# Defect formation energy and gap between filled and empty levels across oxygen vacancies, calculated values

The defect formation energy and gap between filled and empty levels of 15 oxygen vacancies are tabulated below. I obtained them from calculations with PBE, carried out in VASP.

| crystal | crystal structure | defect | defect formation energy (eV) | gap between filled and empty levels (eV) |
|---|---|---|---|---|
| Al2O3 | C2/m | O vacancy (site 2 of 3), cell of 59 atoms | 6.162 | 3.40 |
| Sc2TaNbO8 | P2 | O vacancy (site 3 of 4), cell of 23 atoms | 6.563 | 0.67 |
| PdO | P4_2/mmc | O vacancy, cell of 31 atoms | 1.243 | 0.00 |
| Mg3HgO4 | Cmmm | O vacancy (next to 2 Hg and 4 Mg), cell of 31 atoms | 2.127 | 1.55 |
| Al3GaO6 | R-3 | O vacancy, cell of 39 atoms | 5.563 | 3.69 |
| Mg2SiO4 | spinel | O vacancy, cell of 55 atoms | 6.229 | 3.02 |
| ScTaO4 | C2/c | O vacancy (4-fold site), cell of 23 atoms | 5.580 | 1.10 |
| SiGeO4 | P2_12_12 | O vacancy (next to 1 Ge and 2 Si), cell of 23 atoms | 5.247 | 2.69 |
| KLaTi2O6 | Amm2 | O vacancy (site 3 of 3), cell of 29 atoms | 4.490 | 0.00 |
| Zn4SiGeO8 | I-4 | O vacancy (next to 1 Si), cell of 41 atoms | 4.876 | 2.11 |
| SiO2 | C2 | O vacancy (site 8 of 8), cell of 23 atoms | 5.473 | 4.63 |
| SiGe3O8 | P2 | O vacancy (site 2 of 4), cell of 23 atoms | 4.013 | 1.57 |
| LuScTa2O8 | C2 | O vacancy (site 2 of 4), cell of 23 atoms | 5.727 | 1.11 |
| LaScNb2O8 | I-4 | O vacancy (site 2 of 2), cell of 23 atoms | 5.431 | 0.81 |
| LiNbGeO5 | Pnma | O vacancy (site 1 of 4), cell of 31 atoms | 3.195 | 2.77 |

The O vacancy in Sc2TaNbO8 has the highest defect formation energy in the table, at 6.563 eV, and the O vacancy in PdO the lowest defect formation energy, at 1.243 eV. I see no clear relation between defect formation energy and gap between filled and empty levels in this table. Mean defect formation energy: 5.957 eV for the 3 crystals that contain tantalum, 4.504 eV for the others. With values of 5.473 eV and 5.431 eV, the O vacancy in SiO2 and the O vacancy in LaScNb2O8 are almost equal in defect formation energy, yet their gap between filled and empty levels differs clearly: 4.63 eV against 0.81 eV.

The defects are neutral, and their energies are for atoms exchanged with the pure elements.